## Crystals of the CsCl type compared by Fermi velocity and density of states near the Fermi level

Using r2SCAN in GPAW 26.7.0, we obtained the Fermi velocity and density of states near the Fermi level of 12 crystals of the CsCl type. The table shows them. The structures come from an earlier relaxation with PBEsol. The mean atomic mass is not a calculated result. It follows from the formula.

| crystal | mean Fermi velocity (×10⁵ m/s) | DOS within 0.2 eV of the Fermi level (states/eV per atom) | mean atomic mass (u) |
|---|---|---|---|
| HfW | 5.27 | 1.5 | 181.2 |
| HfIn | 4.21 | 1.1 | 146.7 |
| YHg | 4.50 | 0.8 | 144.7 |
| HfRu | 7.99 | 0.2 | 139.8 |
| CoPt | 4.58 | 0.8 | 127.0 |
| NiPt | 3.38 | 1.4 | 126.9 |
| CaHg | 8.91 | 0.5 | 120.3 |
| YRh | 5.28 | 0.5 | 95.9 |
| CaCd | 8.04 | 0.6 | 76.2 |
| AlRh | 6.15 | 0.2 | 64.9 |
| ScCu | 5.49 | 0.6 | 54.3 |
| NaSi | 11.54 | 0.4 | 25.5 |

A trend links the two properties. When the density of states near the Fermi level is higher, the Fermi velocity is usually lower. CaHg and AlRh go against this trend. The density of states near the Fermi level of CaHg is higher (0.5 states/eV per atom against 0.2 states/eV per atom). Yet its Fermi velocity is higher: 8.91 ×10⁵ m/s against 6.15 ×10⁵ m/s.